Computed distance to the site's neighbours, substitution energy, gap between filled and empty levels and maximum atomic spin moment of selected point defects in crystals that contain cadmium

This table gives the distance to the site's neighbours, substitution energy, gap between filled and empty levels and maximum atomic spin moment of 7 point defects in crystals that contain cadmium, as obtained from r2SCAN calculations carried out in the unnamed plane-wave code.

| crystal | crystal structure | defect | mean distance to neighbours (Å) | substitution energy (eV) | gap between filled and empty levels (eV) | max. spin moment of an atom (μB) |
|---|---|---|---|---|---|---|
| CdTe | wurtzite | Mn-doped, cell of 36 atoms | 2.75 | -0.06 | 1.190 | 4.527 |
| CdS | zinc blende | Ir-doped, cell of 32 atoms | 2.38 | 3.41 | 0.630 | 1.589 |
| Cd2AgCCl | P4mm | Ni-doped, cell of 30 atoms | 1.91 | 0.07 | 0.418 | 0.796 |
| CdBr2 | – | Au-doped, sheet, cell of 36 atoms | 2.80 | 3.04 | 0.757 | 0.404 |
| MgCd2Se3 | Cmc2_1 | Sb-doped, cell of 24 atoms | 2.89 | 4.15 | 0.384 | 0.298 |
| BeCd3S4 | P-43m | Sb-doped, cell of 32 atoms | 2.43 | 3.18 | 0.000 | 0.210 |
| Cd2SiGeO6 | R3 | Ga-doped, cell of 40 atoms | 1.98 | 4.53 | 0.000 | 0.075 |

In most cases, a larger gap between filled and empty levels goes together with a larger maximum atomic spin moment. The trend does not hold for Au-doped CdBr2 and Ir-doped CdS. Although Au-doped CdBr2 has the larger gap between filled and empty levels of the two (0.757 eV against 0.630 eV), its maximum atomic spin moment is smaller than that of Ir-doped CdS (0.404 μB against 1.589 μB).

We consider neutral defects only, and their energies are for atoms exchanged with the pure elements.